The table below lists the maximum shift of a host atom and outward shift of the neighbours of 9 point defects in crystals that contain indium, calculated with PBEsol in VASP 6.6.1.

```
crystal,crystal structure,defect,max. shift of a host atom (Å),mean outward shift of neighbours (Å)
In6SbAs2P3,Cm,"P-on-As antisite (site 2 of 2), cell of 24 atoms",0.1,-0.06
Ga2InAs3,Pmm2,"Ga-on-In antisite, cell of 24 atoms",0.1,-0.13
GaInBP3,P3m1,"Ga-on-P antisite (next to 3 B), cell of 24 atoms",0.1,0.14
AlGaIn2P4,R3m,"Ga-on-In antisite (site 2 of 2), cell of 32 atoms",0.1,-0.13
In3SbP2,P3m1,"P-on-Sb antisite, cell of 24 atoms",0.2,-0.18
GaIn2P3,P3m1,"In vacancy (site 2 of 2), cell of 23 atoms",0.3,-0.27
Ca3In2As4,Pnnm,"In-on-As antisite (6-fold site), cell of 36 atoms",0.4,0.10
GaInSb2,R3m,"Ga vacancy, cell of 27 atoms",0.6,-0.35
Ga4InSb5,R3m,"Sb vacancy (site 2 of 5), cell of 29 atoms",0.8,-0.49
```

Crystals with a larger maximum shift of a host atom mostly have a smaller outward shift of the neighbours. The In-on-As antisite in Ca3In2As4 does not fit this tendency. Its maximum shift of a host atom is larger than that of the Ga-on-In antisite in Ga2InAs3 (0.4 Å against 0.1 Å), yet its outward shift of the neighbours is larger (0.10 Å against -0.13 Å).